Calculated effective electron mass, minimum direct gap and effective hole mass for crystals that contain tantalum

The table lists effective electron mass, minimum direct gap and effective hole mass for 8 crystals that contain tantalum, calculated with AM05 in SIESTA 5.4.2. Structures were relaxed beforehand with r2SCAN.

| crystal | structure | electron mass (mₑ) | minimum direct gap (eV) | hole mass (mₑ) |
|---|---|---|---|---|
| Ta2S5 | C2/c | 0.23 | 0.5 | 0.4 |
| Sr2TaInO6 | P4/mmm | 0.43 | 2.3 | 0.6 |
| LiLaTa2O7 | I-4m2 | 0.50 | 2.4 | 1.5 |
| SrTa2Bi2O9 | I4/mmm | 0.44 | 2.6 | 1.6 |
| Ba3CaTa2O9 | P6_3/mmc | 0.86 | 3.6 | 2.5 |
| LaLuTaNbO8 | P2 | 2.51 | 3.7 | 1.9 |
| Ba3SrTa2O9 | P6_3/mmc | 1.30 | 3.8 | 2.4 |
| LuTaO4 | P2/c | 1.92 | 4.3 | 1.9 |

As a rule, though not without exceptions, a crystal with a larger minimum direct gap also has a larger effective electron mass. The comparison between SrTa2Bi2O9 and LiLaTa2O7 breaks the pattern. The minimum direct gap is 2.6 eV for SrTa2Bi2O9 and 2.4 eV for LiLaTa2O7, but the effective electron mass of SrTa2Bi2O9, 0.44 mₑ, is smaller than the 0.50 mₑ found for LiLaTa2O7. The effective electron mass is largest for LaLuTaNbO8 and smallest for Ta2S5, at 2.51 mₑ and 0.23 mₑ.